# Crystals of space group C2/m and their calculated band gap and effective electron mass

We used the unnamed code with r2SCAN to calculate the band gap and effective electron mass of 18 crystals of space group C2/m, and the table summarizes what came out. Each structure was first relaxed with PBEsol, and these calculations started from the result. Unlike the other columns, the mean atomic mass comes straight from the chemical formula and was not calculated.

| crystal | band gap (eV) | electron mass (mₑ) | mean atomic mass (u) |
|---|---|---|---|
| Li2FeCoO4 | 0.58 | 1.508 | 24.08 |
| YSc3Al2N6 | 0.87 | 0.288 | 30.15 |
| Sc3GaN4 | 0.97 | 0.354 | 32.58 |
| Sc4InN5 | 1.11 | 0.420 | 36.47 |
| Sc3Al2InN6 | 1.25 | 0.331 | 32.31 |
| Y2ScInN4 | 1.34 | 0.390 | 49.20 |
| Sc3InN4 | 1.37 | 0.474 | 38.21 |
| ScInN2 | 1.88 | 0.480 | 46.95 |
| SnCO4 | 1.98 | 0.514 | 32.45 |
| Na2Ag3Cl5 | 2.35 | 0.342 | 54.68 |
| GaBiO3 | 2.37 | 0.551 | 65.34 |
| MgZnO2 | 2.95 | 0.291 | 30.42 |
| SnSiO4 | 3.35 | 0.568 | 35.13 |
| LuGaO3 | 3.44 | 0.364 | 58.54 |
| YGaO3 | 3.57 | 0.409 | 41.33 |
| LuAl2GaO6 | 3.98 | 0.393 | 39.47 |
| Sc2Ga2SiO8 | 4.04 | 0.651 | 29.65 |
| HfGeO4 | 4.13 | 0.492 | 52.52 |

Sorting the crystals by band gap gives no clear ordering of the effective electron mass. Across the table, the effective electron mass ranges from 0.288 mₑ for YSc3Al2N6 to 1.508 mₑ for Li2FeCoO4.